For 11 point defects in crystals that contain cobalt we have calculated the distance to the site's neighbours and change in volume per atom with r2SCAN, using VASP, and the results are collected in the following table.

| crystal | crystal structure | defect | mean distance to neighbours (Å) | change in volume (%) |
|---|---|---|---|---|
| Co | fcc | 6.25% Hf | 2.60 | 5.16 |
| Co3Si | P6_3/mmc | Sb-doped, cell of 24 atoms | 2.52 | 3.46 |
| AlCo2Si2 | P-3m1 | Pt-doped, cell of 30 atoms | 2.56 | 2.30 |
| CoSbS | P2_13 | 25% Ni | 2.47 | 1.31 |
| CoSb3 | Im-3 | 25% Ni | 2.56 | 1.17 |
| Al2CoRh | P4/mmm | 25% Pd | 2.74 | 1.07 |
| ZrCoSb | half-Heusler | Sn-doped, cell of 24 atoms | 2.65 | 0.31 |
| Co3IrSi4 | R3 | 8.33% Ni | 2.57 | 0.23 |
| Ti2NbCo9 | Cmmm | 5.56% Ni | 2.52 | 0.15 |
| Al6CoNi | P-6m2 | 4.17% Zn | 2.42 | -0.23 |
| BaCoO3 | P6_3/mmc | 25% Sr | 2.86 | -2.20 |

The change in volume per atom spans a range from -2.20 % for BaCoO3 with 25% Sr up to 5.16 % for Co with 6.25% Hf. If one sorts the table by distance to the site's neighbours, the change in volume per atom shows no clear pattern along the list.